Here 20 crystals of space group R3 appear with their Young's modulus, elastic constant C13 and longitudinal speed of sound, each computed with SevenNet-0 using SevenNet.

| crystal | Young's modulus (GPa) | C13 (GPa) | longitudinal speed of sound (km/s) |
|---|---|---|---|
| ScAlInBiO6 | 136 | 62 | 5.601 |
| Ti2FeNiO6 | 77 | 87 | 5.919 |
| YAlIn2O6 | 170 | 105 | 6.469 |
| Al2SnPbO6 | 171 | 64 | 5.698 |
| BaCaScNbO6 | 176 | 79 | 6.724 |
| Al3InO6 | 248 | 105 | 8.046 |
| Mg2SiGeO6 | 239 | 79 | 8.416 |
| Mg2HfSnO6 | 203 | 101 | 6.446 |
| TaNbMoP3 | 192 | 173 | 5.855 |
| Co3IrSi3Ge | 163 | 141 | 5.387 |
| Sc2SnPbO6 | 138 | 87 | 5.669 |
| MgZn5O6 | 110 | 95 | 6.077 |
| Ga5InP6 | 80 | 47 | 5.224 |
| La2RuBiO6 | 53 | 80 | 3.924 |
| La5YO9 | 77 | 78 | 4.836 |
| LuAl3O6 | 250 | 103 | 7.301 |
| CoSnBi2O6 | 77 | 43 | 3.835 |
| Li2TaSbO6 | 218 | 89 | 6.255 |
| Sc2AlRuO6 | 166 | 144 | 7.454 |
| MgZnSiGeO6 | 189 | 77 | 7.338 |

La2RuBiO6 shows the lowest Young's modulus, 53 GPa, and LuAl3O6 the highest, 250 GPa. A higher longitudinal speed of sound tends to go with a higher Young's modulus. Sc2AlRuO6 and Li2TaSbO6 go against this tendency: Sc2AlRuO6 has the higher longitudinal speed of sound (7.454 km/s against 6.255 km/s), yet its Young's modulus is lower (166 GPa against 218 GPa).